The table lists the minimum direct gaps of 12 crystals that contain oxygen, calculated with DD-PBE0 in VASP. Before the calculations, each crystal structure was relaxed with HSE06. The mean atomic mass requires no calculation, as the formula determines it.

| crystal | structure | minimum direct gap (eV) | mean atomic mass (u) |
|---|---|---|---|
| BaO | NiAs type | 4.32 | 77 |
| HfTiO4 | I-4m2 | 4.23 | 48 |
| WO3 | P6/mmm | 2.29 | 58 |
| SnPbO3 | I4/mcm | 3.53 | 75 |
| CaPb2O5 | C2/c | 1.74 | 67 |
| AlCuO2 | R-3m | 4.08 | 31 |
| CuScO2 | R-3m | 3.68 | 35 |
| La2O3 | P-3m1 | 5.82 | 65 |
| TiSnO4 | I-4m2 | 4.51 | 38 |
| KTaO3 | cubic perovskite | 4.29 | 54 |
| InAsO3 | R3m | 5.82 | 48 |
| ZrTiO4 | I-4m2 | 4.16 | 34 |

No consistent trend connects the mean atomic mass with the minimum direct gap here.